Calculated minimum direct gap, effective electron mass and effective hole mass of crystals of three elements

Listed below are 6 crystals of three elements with their minimum direct gap, effective electron mass and effective hole mass, as obtained from PW91 calculations in Elk. Prior to these calculations, all structures were relaxed with PBEsol.

```
crystal,minimum direct gap (eV),electron mass (mₑ),hole mass (mₑ)
Al3As2P (P3m1),2.16,0.33,0.275
LaScO3 (P3m1),3.83,1.05,2.040
BaClF (P4/nmm),5.39,0.56,1.476
Al2SbAs (P3m1),0.33,0.10,0.227
GaAlP2 (P3m1),1.62,0.29,0.325
TiNiSi (half-Heusler),1.30,0.90,1.151
```

In general, a larger minimum direct gap goes with a larger effective hole mass in this table, although the relation does not hold for every pair. Against this tendency, the effective hole mass of Al3As2P (0.275 mₑ) is smaller than that of TiNiSi (1.151 mₑ), even though the minimum direct gap of Al3As2P (2.16 eV) is larger than that of TiNiSi (1.30 eV). Of the crystals listed, 3 contain aluminium. Their mean minimum direct gap is 1.37 eV, against 3.51 eV for the remaining entries.